Defect formation energy and gap between filled and empty levels of point defects in crystals that contain hafnium

PBEsol calculations in Quantum ESPRESSO 7.5 gave the defect formation energy and gap between filled and empty levels listed here for 10 point defects in crystals that contain hafnium.

```
crystal    crystal structure                                      defect  defect formation energy (eV)  gap between filled and empty levels (eV)
Ca6HfO8                Fm-3m   O vacancy (6-fold site), cell of 29 atoms                           7.1                                     0.907
ZrHfO4                    Pc         Hf-on-Zr antisite, cell of 24 atoms                          −0.3                                     4.063
HfSiO4                  Cmmm  O vacancy (next to 2 Si), cell of 23 atoms                           5.4                                     0.224
HfTiO4               P-42_1m         Ti-on-Hf antisite, cell of 24 atoms                           1.6                                     2.082
ZrHf2TiO8               Cmmm         Zr-on-Hf antisite, cell of 24 atoms                           0.4                                     2.628
Hf5GeN8                   Pm  Hf vacancy (site 3 of 5), cell of 27 atoms                           9.5                                     0.201
Zr3HfO8                 Pmm2           Zr interstitial, cell of 25 atoms                           2.4                                     0.702
HfSiC2                P6_3mc                Hf vacancy, cell of 31 atoms                           7.6                                     0.000
HfTi3O8                   Cm   O vacancy (site 4 of 8), cell of 35 atoms                           6.0                                     0.000
Y2HfTiO7                  Cm   O vacancy (site 2 of 5), cell of 32 atoms                           6.4                                     1.343
```

Of all entries, the Hf vacancy in Hf5GeN8 has the highest defect formation energy, at 9.5 eV, while the Hf-on-Zr antisite in ZrHfO4 has the lowest, at −0.3 eV. In most pairs of crystals, the one with the higher defect formation energy has the smaller gap between filled and empty levels. Compare the O vacancy in Ca6HfO8 and the O vacancy in HfSiO4: the defect formation energy is 7.1 eV against 5.4 eV, so higher for the O vacancy in Ca6HfO8, but the gap between filled and empty levels of the O vacancy in Ca6HfO8, 0.907 eV, is larger than the 0.224 eV of the O vacancy in HfSiO4. For the 3 crystals that contain zirconium, the defect formation energy averages 0.8 eV. For the others it averages 6.2 eV.

Neutral defects only, and atoms are exchanged with the pure elements.